## Table of minimum optical phonon frequency, elastic constant C44, Poisson's ratio and elastic constant C33 for crystals that contain bismuth

Each row of the table is one of 8 crystals that contain bismuth. The columns give minimum optical phonon frequency, elastic constant C44, Poisson's ratio and elastic constant C33, calculated with PET-MAD-S 1.6+D3(BJ) and the program UPET.

| crystal | structure | min. optical phonon at Γ (cm⁻¹) | C44 (GPa) | Poisson's ratio | C33 (GPa) |
|---|---|---|---|---|---|
| Bi5SbTe6 | P3m1 | 16.07 | 22.3 | 0.2781 | 34 |
| AgBiF4 | R-3m | 51.02 | 19.4 | 0.3391 | 83 |
| CaAlBiO | P6_3mc | 46.43 | 30.6 | 0.2528 | 89 |
| Al2InBi3 | I-4m2 | 38.13 | 30.1 | 0.2822 | 63 |
| GeBiTe3 | P-31m | 29.45 | 11.2 | 0.2687 | 28 |
| CuBiPCl | P3m1 | 52.49 | 8.3 | 0.2982 | 58 |
| Li2VBiO6 | R3 | 168.08 | 52.5 | 0.2729 | 230 |
| Bi3SbSe6 | R3m | 18.49 | 20.7 | 0.2634 | 45 |

A tendency appears when we sort by the elastic constant C33. As the elastic constant C33 becomes higher, the minimum optical phonon frequency mostly becomes higher. An exception to the trend: CaAlBiO has a higher elastic constant C33 than CuBiPCl (89 GPa against 58 GPa), but a lower minimum optical phonon frequency (46.43 cm⁻¹ against 52.49 cm⁻¹).

The calculations describe the crystals, but not whether they can be made. Some of these crystals have never existed outside of calculations.